# Calculated minimum direct gap, volume per atom, lattice parameter c and density of crystals of space group Cc

The minimum direct gap, volume per atom, lattice parameter c and density were calculated for 9 crystals of space group Cc. The method is LDA. The program is SIESTA. LDA usually gives volumes slightly smaller than measured. So its densities are slightly too high.

\begin{tabular}{lrrrr}
\hline
crystal & minimum direct gap (eV) & volume per atom (Å³) & c (Å) & density (g/cm³) \\
\hline
InAgSeS & 0.164 & 25.1 & 7.09 & 5.5 \\
GaAgSeS & 0.682 & 22.2 & 6.68 & 5.4 \\
MgZn3O4 & 1.525 & 11.4 & 5.58 & 5.2 \\
AlAgSeS & 1.611 & 21.9 & 6.65 & 4.7 \\
ScAgSeS & 1.908 & 24.0 & 7.07 & 4.6 \\
TiSiN2O & 2.515 & 13.8 & 5.04 & 2.9 \\
AlGa2N3 & 2.820 & 10.8 & 5.42 & 5.3 \\
AlB2N3 & 3.282 & 8.7 & 5.83 & 2.9 \\
PNO & 5.481 & 12.0 & 4.57 & 2.8 \\
\hline
\end{tabular}

The minimum direct gap ranges from 0.164 eV for InAgSeS to 5.481 eV for PNO. Crystals with a larger minimum direct gap mostly have a lower density. Compare AlGa2N3 and AlAgSeS. AlGa2N3 has a larger minimum direct gap, 2.820 eV against 1.611 eV. Yet its density is higher, 5.3 g/cm³ against 4.7 g/cm³.